Calculated density of states near the Fermi level and surface energy: films that contain aluminium

For each of 7 films that contain aluminium, the table gives density of states near the Fermi level and surface energy. These are PBE results obtained with GPAW 26.7.0 with local orbitals.

| crystal | crystal structure | film | DOS within 0.2 eV of the Fermi level (states/eV per atom) | surface energy (J/m²) |
|---|---|---|---|---|
| GaAlSb2(010) | Cm | 11.2 Å | 0.302 | 0.33 |
| Al3Cu2(0001) | P-3m1 | 15.2 Å | 0.328 | 1.15 |
| Al2Cu(100) | I4/mcm | 12.2 Å | 0.396 | 1.33 |
| Al4CuPt(100) | I422 | 12.3 Å | 0.423 | 1.37 |
| AlFe(110) | CsCl type | 10.2 Å | 1.013 | 2.00 |
| Al2CoRh(110) | P4/mmm | 8.3 Å | 0.507 | 2.04 |
| AlCo(110) | CsCl type | 14.1 Å | 0.511 | 2.25 |

In most cases, the higher the surface energy, the higher the density of states near the Fermi level. One exception: Al2CoRh(110), with surface energy 2.04 J/m², has a density of states near the Fermi level of 0.507 states/eV per atom, while AlFe(110), with surface energy 2.00 J/m², has 1.013 states/eV per atom. So Al2CoRh(110) has the higher surface energy but its density of states near the Fermi level is lower.